**Properties of crystals of four elements: net spin moment per atom, band gap on the k-point mesh and volume per atom**

Using VASP, the net spin moment per atom, band gap on the k-point mesh and volume per atom of 12 crystals of four elements were calculated with PBE+U. The results are tabulated below. Zero stands for any gap under 0.1 eV.

| crystal | structure | net moment per atom (μB) | gap on the k-point mesh (eV) | volume per atom (Å³) |
|---|---|---|---|---|
| BaCr2P4O14 | P-1 | 0.286 | 3.11 | 13.8 |
| SrVOF4 | Fdd2 | 0.143 | 2.85 | 13.9 |
| Mg4Fe6MoO16 | Fmm2 | 0.000 | 2.83 | 14.8 |
| NaFeP2O7 | P2_1 | 0.000 | 2.73 | 12.6 |
| Na5TlFeO4 | Cc | 0.000 | 1.39 | 15.4 |
| V3NiP4O16 | Pm | 0.042 | 0.82 | 11.8 |
| NbCr3Cu2O8 | P6_3mc | 0.643 | 0.70 | 11.1 |
| SrInCo4O7 | Cmc2_1 | 0.077 | 0.60 | 13.3 |
| NaCr4AgO8 | Pmmn | 0.714 | 0.28 | 12.6 |
| Ca3CrIr2O9 | Cmcm | 0.177 | 0.00 | 12.0 |
| Mn4Fe3SnO12 | Im-3 | 0.000 | 0.00 | 10.7 |
| YVRu2O7 | C2/c | 0.000 | 0.00 | 11.3 |

The largest volume per atom in the table is found for Na5TlFeO4 (15.4 Å³), the smallest for Mn4Fe3SnO12 (10.7 Å³). Where the band gap on the k-point mesh is larger, the volume per atom is usually larger too. One exception is given by BaCr2P4O14 and Na5TlFeO4, with values of band gap on the k-point mesh of 3.11 eV and 1.39 eV and values of volume per atom of 13.8 Å³ and 15.4 Å³. Here the crystal with the larger band gap on the k-point mesh, BaCr2P4O14, has the smaller volume per atom.